A table of minimum direct gap and lattice parameter a for crystals of space group P-4m2

Here, 10 crystals of space group P-4m2 are listed with their minimum direct gap and lattice parameter a. Each value was computed with revPBE in GPAW 26.7.0.

| crystal | minimum direct gap (eV) | a (Å) |
|---|---|---|
| Cd2TeSe | 0.47 | 4.570 |
| AlBAs2 | 0.72 | 3.705 |
| Si11Ge | 0.72 | 3.906 |
| HfGeO4 | 0.89 | 3.479 |
| ZrGeO4 | 0.98 | 3.475 |
| GaAlP2 | 1.80 | 3.931 |
| HfSnO4 | 1.86 | 3.616 |
| ZrSnO4 | 1.92 | 3.617 |
| TiGeO4 | 1.97 | 3.325 |
| GaAlN2 | 2.46 | 3.204 |

In most cases, a larger minimum direct gap goes with a smaller lattice parameter a. One exception can be seen when ZrSnO4 is compared with ZrGeO4. ZrSnO4 has the larger minimum direct gap, 1.92 eV against 0.98 eV. But its lattice parameter a is larger, 3.617 Å against 3.475 Å. Likewise, GaAlP2 and AlBAs2 go against the tendency. The minimum direct gap is larger for GaAlP2 (1.80 eV) than for AlBAs2 (0.72 eV). The lattice parameter a of GaAlP2 (3.931 Å) is nevertheless larger than that of AlBAs2 (3.705 Å). The table spans values of the minimum direct gap from 0.47 eV to 2.46 eV. The top value is found for GaAlN2. The bottom value is found for Cd2TeSe.